Computed maximum atomic spin moment and work function of films that contain copper

The table lists 15 films that contain copper. For each, it gives the maximum atomic spin moment and work function. The values were calculated with PBEsol in the unnamed code.

```
crystal	crystal structure	film	max. spin moment of an atom (μB)	work function (eV)
Nd2CuO4(100)	I4/mmm	3.9 Å	2.6	4.072
CoCuAg2(010)	C2/m	8.0 Å	1.7	4.322
CoCu2(110)	C2/m	4.7 Å	1.9	4.364
Co2CuAg(010)	Cm	5.2 Å	1.8	4.438
V3CuRu2(110)	–	13 Å, Cu at the surface	1.2	4.486
CoCu(11-20)	WC type	4.9 Å	1.8	4.553
CoCu5Pt(010)	Cm	5.2 Å	1.8	4.703
AlCo2Cu(001)	–	8 Å, Al at the surface	1.4	4.808
AlCoCu(110)	I4mm	6.0 Å	0.9	4.814
NiCu2Pt(010)	Cm	7.9 Å	0.7	4.819
Ni2CuAg2(100)	–	8 Å, Cu at the surface	0.2	4.869
MgZnCuO3(11-20)	P3m1	4.8 Å	0.5	4.914
RbCuBr3(010)	Pbcn	18.3 Å	0.4	4.915
Mg9Zn4Cu2O15(100)	–	13 Å, Cu at the surface	0.4	5.771
NiCuO4(110)	Imma	4.0 Å	0.3	6.779
```

We saw a tendency in the table. Where the maximum atomic spin moment was larger, the work function was mostly smaller. An exception appeared with Mg9Zn4Cu2O15(100). Its maximum atomic spin moment of 0.4 μB exceeded the 0.2 μB of Ni2CuAg2(100). Its work function of 5.771 eV was nonetheless larger than that of Ni2CuAg2(100), which was 4.869 eV. Of all the crystals, NiCuO4(110) reached the largest work function: 6.779 eV. Nd2CuO4(100) had the smallest work function: 4.072 eV. The mean work function was 5.489 eV for the 3 crystals that contain nickel. It was 4.680 eV for all other crystals.